## Values of minimum direct gap and electron affinity for films that contain silicon

The table below lists the minimum direct gap and electron affinity of 15 films that contain silicon, calculated with r2SCAN in VASP. For the relaxation of the structures, which was done first, PBE was used.

```
crystal,crystal structure,film,minimum direct gap (eV),electron affinity (eV)
HfSiO4(110),I4_1/amd,7.0 Å,4.7,3.5
SiO2(001),P4_12_12,7.1 Å,4.1,4.3
SiGeO4(001),P2_1/c,7.1 Å,3.7,3.9
Si2SO3(0001),–,"7 Å, S at the surface",3.3,4.2
SiS2(110),–,"10 Å, S at the surface",2.8,4.3
Si2Ge3Sn(11-20),P3m1,"4.1 Å, H-capped",2.3,3.0
SiGe(110),zinc blende,"7.9 Å, H-capped",1.5,3.3
Si5Ge(11-20),P3m1,"7.8 Å, H-capped",1.5,3.4
ZnSiN2(11-20),R3m,9.3 Å,1.5,4.1
Si2Ge(010),Imm2,"11.8 Å, H-capped",1.2,3.5
Si5SnC2(010),Cm,3.6 Å,1.2,4.2
Si2Ge2SnC(010),Cm,3.7 Å,1.1,4.1
TiSiO4(100),Cmmm,9.4 Å,1.0,6.9
SiGe3(10-10),P6_3mc,"13.9 Å, H-capped",0.9,3.7
TiNiSi(110),half-Heusler,3.9 Å,0.3,4.0
```

Within this set, the electron affinity does not follow the minimum direct gap in any recognizable way. Taken as a group, the 5 crystals that contain oxygen average 3.4 eV in minimum direct gap. The others average 1.4 eV.